# Calculated electron affinity, band gap, surface energy and mean nearest-neighbour distance for films with (001) faces that contain chlorine

This table covers 11 films with (001) faces that contain chlorine. Its columns give the electron affinity, band gap, surface energy and mean nearest-neighbour distance. The numbers come from r2SCAN calculations run in VASP.

```
crystal,crystal structure,film,electron affinity (eV),band gap (eV),surface energy (J/m²),mean nearest-neighbour distance (Å)
Rb2CuBr2Cl2(001),Cmce,3.6 Å,4.80,1.220,0.152,2.581
CdCl2(001),Pnnm,5.8 Å,4.52,3.087,0.402,2.457
AgCl(001),rock salt,13.6 Å,4.14,1.492,0.228,2.748
InCl(001),Cmcm,11.2 Å,3.22,1.999,0.146,2.801
TlCl(001),rock salt,9.5 Å,2.60,3.109,0.114,3.138
CsAgCl2(001),Cmcm,5.5 Å,2.24,3.422,0.166,2.780
BaCl2(001),Pnma,4.7 Å,1.76,6.362,0.214,3.042
CaCl2(001),Pnnm,10.3 Å,1.34,5.731,0.468,2.668
NaCl(001),rock salt,11.2 Å,1.09,5.949,0.203,2.779
CsClO4(001),F-43m,4.0 Å,0.83,6.396,0.080,1.759
CsCl(001),rock salt,7.1 Å,0.64,5.384,0.105,3.424
```

Let us start with the electron affinity. Rb2CuBr2Cl2(001) has the largest electron affinity in the table, at 4.80 eV. CsCl(001) has the smallest, at 0.64 eV. The electron affinity and the band gap tend to move in opposite directions. Where the electron affinity is larger, the band gap is usually smaller. A few crystals may not follow this. Be careful with this trend. For BaCl2(001), the electron affinity is 1.76 eV and the band gap is 6.362 eV. For CsCl(001), the electron affinity is 0.64 eV and the band gap is 5.384 eV. Here the larger electron affinity comes with a band gap that is larger. Take the 3 crystals that contain caesium. Their electron affinity averages 1.24 eV. The other crystals average 2.93 eV.